# Crystals of three elements and their effective electron mass and band gap

This table contains 8 crystals of three elements. Their effective electron mass and band gap were computed with PBEsol in GPAW. The structures used had been relaxed beforehand with r2SCAN+rVV10.

| crystal | electron mass (mₑ) | band gap (eV) |
|---|---|---|
| Ge2Bi2Te5 (P-3m1) | 0.1 | 0.616 |
| Ge2TeSe (P2_1/m) | 0.2 | 0.456 |
| GeSnO2 (P4mm) | 0.3 | 0.510 |
| Ge2SeS (P1) | 0.3 | 0.899 |
| Ge2SeS (P2_1/c) | 0.3 | 0.862 |
| Ge2TeSe (Pmn2_1) | 0.3 | 0.377 |
| W3Te4Se2 (P3m1) | 0.4 | 0.426 |
| GaBN2 (P-6m2) | 0.7 | 2.236 |

Among the crystals listed, GaBN2 has the largest band gap, at 2.236 eV, and Ge2TeSe (Pmn2_1) the smallest, at 0.377 eV. In the present data, the effective electron mass and the band gap are not related in any evident way. The mean band gap is 0.469 eV among the 4 crystals that contain tellurium and 1.127 eV among the others.